## Change in volume per atom and density of states near the Fermi level of point defects in crystals that contain lanthanum

I calculated the change in volume per atom and density of states near the Fermi level of 13 point defects in crystals that contain lanthanum with PBEsol in VASP 6.6.1, and the table below lists the results.

| crystal | crystal structure | defect | change in volume (%) | DOS within 0.4 eV of the Fermi level (states/eV per atom) |
|---|---|---|---|---|
| La3AlC | Pm-3m | Sb-doped, cell of 40 atoms | 0.039 | 0.729 |
| La2Al3In | Pmm2 | 16.7% Zn | −0.155 | 0.614 |
| LaCu5 | P6/mmm | 10% Au | 3.317 | 0.592 |
| LaRhAs | I4_1md | 25% Si | −0.292 | 0.585 |
| LaSn3 | Cu3Au type | Sb-doped, cell of 32 atoms | 0.015 | 0.573 |
| LaRu2P2 | I4/mmm | Cu-doped, cell of 25 atoms | 0.319 | 0.563 |
| LaFeO3 | R-3c | 25% Cd | −2.103 | 0.489 |
| Ba2LaCu3O7 | Pmmm | 7.14% N | 0.650 | 0.387 |
| LaIrSi3 | I4mm | 6.67% Al | 0.746 | 0.314 |
| CsLaSi4 | C222_1 | 25% K | −1.453 | 0.306 |
| LaCu2Sn2 | P4/nmm | 25% Sb | −0.101 | 0.293 |
| La2Al6AgAu | P4mm | In-doped, cell of 30 atoms | 1.136 | 0.289 |
| LaB6 | Pm-3m | C-doped, cell of 28 atoms | −1.217 | 0.135 |

The density of states near the Fermi level ranges from 0.135 states/eV per atom for C-doped LaB6 to 0.729 states/eV per atom for Sb-doped La3AlC. In this set the density of states near the Fermi level does not follow the change in volume per atom in any clear way.